### Calculated densities of states near the Fermi level of crystals of space group Cmcm

This page gives calculated densities of states near the Fermi level for 15 crystals of space group Cmcm. The calculations were done in VASP at the r2SCAN level. The crystal structures had been relaxed with PBE before these calculations. Keep in mind that the mean atomic mass is worked out from the formula alone.

| crystal | mean atomic mass (u) | DOS within 0.2 eV of the Fermi level (states/eV per atom) |
|---|---|---|
| CeNiSi2 | 63.7 | 0.922 |
| Ti2Pd3 | 83.0 | 0.719 |
| LaSi | 83.5 | 0.686 |
| Re3B | 142.4 | 0.547 |
| NaPdSi2 | 46.4 | 0.438 |
| NaHg | 111.8 | 0.385 |
| LiPdSi2 | 42.4 | 0.380 |
| SrPb | 147.4 | 0.379 |
| Au2PbP2 | 132.6 | 0.328 |
| Ca2InN | 52.2 | 0.284 |
| MgAl2Cu | 35.5 | 0.266 |
| TiSi2 | 34.7 | 0.248 |
| HfSi2 | 78.2 | 0.225 |
| ZrSi2 | 49.1 | 0.215 |
| WSiGe | 94.9 | 0.115 |

In this table the mean atomic mass and the density of states near the Fermi level do not seem to be related in any clear way.